## Point defects in crystals that contain iron: density of states near the Fermi level and maximum atomic spin moment

The table lists density of states near the Fermi level and maximum atomic spin moment for 11 point defects in crystals that contain iron, calculated with PBEsol in GPAW 26.7.0.

```
crystal      crystal structure                                             defect  DOS within 0.4 eV of the Fermi level (states/eV per atom)  max. spin moment of an atom (μB)
ScFe2                 P6_3/mmc                                           12.5% Cu                                                        1.0                              1.49
Li2Fe2AsP                 P4mm                 Li-on-P antisite, cell of 24 atoms                                                        0.5                              1.72
Al2FeB6                   C2/m                 B-on-Al antisite, cell of 27 atoms                                                        0.3                              1.72
Fe5SiB2                 I4/mcm                         Ga-doped, cell of 32 atoms                                                        0.9                              1.86
Fe2P                     P-62m                                           5.56% Ni                                                        0.9                              2.09
Fe3Sn                 P6_3/mmc                         Co-doped, cell of 24 atoms                                                        0.8                              2.23
FeCoNi                    P3m1                                           11.1% Zn                                                        1.2                              2.33
Fe2CoNi                 P4/mmm                                           12.5% Ga                                                        1.1                              2.40
Fe                        R-3m  11.1% Co, +4.5% biaxial strain in the (111) plane                                                        0.8                              2.41
Fe2Co6NiSi3              P-3m1                                           16.7% Ge                                                        0.8                              2.73
FeCoNiPt                  Pmmm                                           12.5% Pd                                                        0.8                              2.86
```

For these crystals, the density of states near the Fermi level and the maximum atomic spin moment show no evident connection. For the maximum atomic spin moment, the two ends of the table are ScFe2 with 12.5% Cu at 1.49 μB and FeCoNiPt with 12.5% Pd at 2.86 μB.